We ran HSE06 calculations in VASP 6.6.1 for 12 films with (0001) faces. The table shows the resulting ionisation energy, band gap and electron affinity. Before these calculations, all structures had been relaxed with PBE.

```json
[
  {"crystal": "Ge(0001)", "crystal structure": "P6_3/mmc", "film": "16.7 Å, H-capped", "ionisation energy (eV)": 4.58, "band gap (eV)": 0.52, "electron affinity (eV)": 4.06},
  {"crystal": "Te(0001)", "crystal structure": "P3_121", "film": "6.0 Å", "ionisation energy (eV)": 5.94, "band gap (eV)": 0.73, "electron affinity (eV)": 5.22},
  {"crystal": "K3P(0001)", "crystal structure": "P6_3/mmc", "film": "20.3 Å", "ionisation energy (eV)": 2.41, "band gap (eV)": 0.73, "electron affinity (eV)": 1.67},
  {"crystal": "Sn3N4(0001)", "crystal structure": "P6_3/m", "film": "8.7 Å", "ionisation energy (eV)": 6.40, "band gap (eV)": 0.86, "electron affinity (eV)": 5.54},
  {"crystal": "Li3Bi(0001)", "crystal structure": "P6_3/mmc", "film": "8.5 Å", "ionisation energy (eV)": 3.38, "band gap (eV)": 1.43, "electron affinity (eV)": 1.95},
  {"crystal": "Rh2O3(0001)", "crystal structure": "R-3c", "film": "7.0 Å", "ionisation energy (eV)": 5.97, "band gap (eV)": 1.74, "electron affinity (eV)": 4.23},
  {"crystal": "Ge3N4(0001)", "crystal structure": "P6_3/m", "film": "7.8 Å", "ionisation energy (eV)": 6.75, "band gap (eV)": 1.80, "electron affinity (eV)": 4.95},
  {"crystal": "B6P(0001)", "crystal structure": "R-3m", "film": "7.9 Å", "ionisation energy (eV)": 6.07, "band gap (eV)": 2.24, "electron affinity (eV)": 3.83},
  {"crystal": "GeO2(0001)", "crystal structure": "P3_221", "film": "5.8 Å", "ionisation energy (eV)": 9.37, "band gap (eV)": 3.47, "electron affinity (eV)": 5.90},
  {"crystal": "MgO(0001)", "crystal structure": "P6_3/mmc", "film": "6.3 Å", "ionisation energy (eV)": 6.67, "band gap (eV)": 4.73, "electron affinity (eV)": 1.94},
  {"crystal": "SiO2(0001)", "crystal structure": "P3_221", "film": "9.2 Å", "ionisation energy (eV)": 9.62, "band gap (eV)": 5.23, "electron affinity (eV)": 4.39},
  {"crystal": "Al2O3(0001)", "crystal structure": "R-3c", "film": "8.7 Å", "ionisation energy (eV)": 7.81, "band gap (eV)": 6.26, "electron affinity (eV)": 1.55}
]
```

A larger band gap mostly goes with a higher ionisation energy here. Compare Li3Bi(0001) (band gap 1.43 eV, ionisation energy 3.38 eV) with Te(0001) (band gap 0.73 eV, ionisation energy 5.94 eV). Here the crystal with the larger band gap has the lower ionisation energy.

The comparison of Rh2O3(0001) with Sn3N4(0001) gives one more exception. Here Rh2O3(0001) has the larger band gap of the two, at 1.74 eV compared with 0.86 eV. But Rh2O3(0001) has a lower ionisation energy, at 5.97 eV compared with 6.40 eV for Sn3N4(0001). The highest ionisation energy in the table belongs to SiO2(0001), at 9.62 eV. The lowest belongs to K3P(0001), at 2.41 eV.